## Crystals of space group Pm-3 that contain lead: calculated lattice parameter a and elastic constant C12

The following values of lattice parameter a and elastic constant C12 were obtained from MACE-MPA-0 calculations in MACE 0.3.16 for 6 crystals of space group Pm-3 that contain lead.

| crystal | a (Å) | C12 (GPa) |
|---|---|---|
| CaPt6PbO8 | 5.88 | 151 |
| MgPt6PbO8 | 5.83 | 142 |
| Hf6GaPb | 5.55 | 47 |
| Nb6InPb | 5.36 | 85 |
| Nb6GaPb | 5.28 | 83 |
| Ti6GaPb | 5.18 | 73 |

In most cases, the crystals with a higher elastic constant C12 are also those with a larger lattice parameter a. One exception concerns Nb6GaPb and Hf6GaPb. The elastic constant C12 is higher for Nb6GaPb (83 GPa) than for Hf6GaPb (47 GPa), while the lattice parameter a of Nb6GaPb, at 5.28 Å, is smaller than that of Hf6GaPb, at 5.55 Å. Averaged over the 3 crystals that contain gallium, the elastic constant C12 is 68 GPa. For the remaining crystals the mean is 126 GPa. Of all crystals listed, CaPt6PbO8 has the highest elastic constant C12 (151 GPa), while Hf6GaPb has the lowest (47 GPa).